**The minimum optical phonon frequency, shear modulus, band gap and volume per atom of crystals of space group Imm2**

The table below lists the minimum optical phonon frequency, shear modulus, band gap and volume per atom of 6 crystals of space group Imm2, all calculated with PBE in VASP 6.6.1.

```
crystal      min. optical phonon at Γ (cm⁻¹)  shear modulus (GPa)  band gap (eV)  volume per atom (Å³)
MgZn4Te4Se                                35                 19.9          1.164                 29.21
Al3Ga2As2P3                               81                 45.2          1.514                 21.91
AlNiCu                                   172                 45.9          0.000                 12.19
TaVP2                                    173                111.8          0.000                 14.67
Al2B3PN4                                 209                172.3          0.949                  8.90
B3PN2                                    369                246.1          0.722                  7.78
```

The order by minimum optical phonon frequency repeats the order by shear modulus exactly, with no crystal out of place. The shear modulus ranges from 19.9 GPa for MgZn4Te4Se up to 246.1 GPa for B3PN2. In general, PBE underestimates band gaps compared with measurements.